We ran PBEsol calculations in the unnamed plane-wave code for 8 crystals of space group Pm-3. The table shows the resulting electron mean free path at 300 K, phonon-limited resistivity at 300 K and mean nearest-neighbour distance.

| crystal | electron mean free path at 300 K (nm) | resistivity from phonons at 300 K (μΩ cm) | mean nearest-neighbour distance (Å) |
|---|---|---|---|
| W7Mo | 11 | 14.37 | 2.59 |
| AgPtMo6 | 3 | 47.37 | 2.55 |
| TiW7 | 5 | 34.32 | 2.58 |
| IrW7 | 4 | 29.64 | 2.57 |
| CuPtMo6 | 4 | 36.42 | 2.50 |
| IrMo7 | 3 | 28.60 | 2.56 |
| TaW7 | 8 | 21.76 | 2.60 |
| Ta7Ir | 2 | 58.81 | 2.64 |

As a rule, a longer electron mean free path at 300 K comes with a lower phonon-limited resistivity at 300 K. There may be exceptions. Compare TiW7 (electron mean free path at 300 K 5 nm, phonon-limited resistivity at 300 K 34.32 μΩ cm) with IrMo7 (electron mean free path at 300 K 3 nm, phonon-limited resistivity at 300 K 28.60 μΩ cm). TiW7 has the longer electron mean free path at 300 K, yet the higher phonon-limited resistivity at 300 K. The mean electron mean free path at 300 K is 7 nm for the 4 crystals that contain tungsten. It is 3 nm for the remaining crystals.